For each of 7 crystals that contain lithium, the table gives the mean nearest-neighbour distance, transverse speed of sound, shear modulus and Poisson's ratio as calculated with PBE in GPAW.

```
crystal      structure  mean nearest-neighbour distance (Å)  transverse speed of sound (km/s)  shear modulus (GPa)  Poisson's ratio
Li2LaCd        Heusler                                3.121                             1.373                    9           0.3743
Li2LaPb        Heusler                                3.088                             1.934                   25           0.2436
Na2Li4CdCl8     I4/mmm                                2.673                             2.226                   12           0.2843
Li4ZnCd3As4      P-43m                                2.669                             2.442                   30           0.2349
Li2ZnCdAs2       P-4m2                                2.645                             2.641                   34           0.2270
Li4Zn3CdAs4      P-43m                                2.599                             2.789                   37           0.2169
Li3Sb         P6_3/mmc                                2.707                             2.842                   24           0.1773
```

The mean nearest-neighbour distance and the shear modulus tend to move in opposite directions in this set. Against this trend, Li2LaPb has a shear modulus of 25 GPa, which is higher than the 12 GPa of Na2Li4CdCl8, although its mean nearest-neighbour distance of 3.088 Å is larger than the 2.673 Å of Na2Li4CdCl8. Na2Li4CdCl8 and Li4ZnCd3As4 have nearly the same mean nearest-neighbour distance (2.673 Å and 2.669 Å) but clearly different values of the shear modulus (12 GPa and 30 GPa).